Listed are 21 crystals of four elements with their minimum optical phonon frequency, mean nearest-neighbour distance and maximum zone-centre phonon frequency without LO shift, as calculated with PET-OMat-S in UPET 0.3.1.

| crystal | structure | min. optical phonon at Γ (cm⁻¹) | mean nearest-neighbour distance (Å) | max. phonon at Γ, no LO shift (cm⁻¹) |
|---|---|---|---|---|
| CaZn2CdO4 | Amm2 | 50.4 | 2.057 | 544 |
| AlBAsN | Pmm2 | 149.0 | 1.824 | 899 |
| Ba2ScNbO6 | Fm-3m | 97.1 | 2.225 | 759 |
| LiLaV2O7 | I-4m2 | -228.1 | 1.934 | 946 |
| Hg5TeSe2S2 | Imm2 | 13.3 | 2.683 | 225 |
| TaCoNiRu | Pmmm | 138.8 | 2.640 | 250 |
| MgZn2SeS2 | P3m1 | 52.5 | 2.391 | 340 |
| LaGdB8C4 | I4/mmm | -111.9 | 1.773 | 1346 |
| Mg4SiSn3N8 | P3m1 | 84.6 | 1.958 | 903 |
| Al5CoNi2Rh2 | C2/m | 119.4 | 2.504 | 358 |
| Ag2As2PBr | Pmn2_1 | 24.5 | 2.485 | 302 |
| TiAgIrMo | Pmm2 | 57.2 | 2.771 | 248 |
| Na2CoSnO4 | C2/m | 147.0 | 2.187 | 537 |
| LiLaVAs2 | Pmmm | 108.8 | 2.705 | 441 |
| La2MnFeO6 | Fm-3m | -208.9 | 2.122 | 619 |
| Al2Ga2PN3 | P3m1 | 84.4 | 1.997 | 705 |
| GeBi2Te2Se2 | Imm2 | -89.5 | 2.781 | 184 |
| Ca2Zr2S3O3 | Fmm2 | -98.4 | 2.266 | 687 |
| TiNbAl2Pt4 | P4/mmm | 40.7 | 2.761 | 313 |
| TiTa2AlCo8 | P3m1 | 50.8 | 2.458 | 373 |
| Li12CrMoN8 | P-4m2 | 161.7 | 1.944 | 882 |

Of the crystals listed, Li12CrMoN8 has the highest minimum optical phonon frequency (161.7 cm⁻¹) and LiLaV2O7 the lowest minimum optical phonon frequency (-228.1 cm⁻¹). Across the table, minimum optical phonon frequency does not follow maximum zone-centre phonon frequency without LO shift in any evident way. The mean minimum optical phonon frequency is -110.0 cm⁻¹ for the 4 crystals that contain lanthanum and 63.7 cm⁻¹ for the remainder.

The table reports imaginary phonon frequencies with a negative sign. A structure with such a frequency is not stable in the form considered.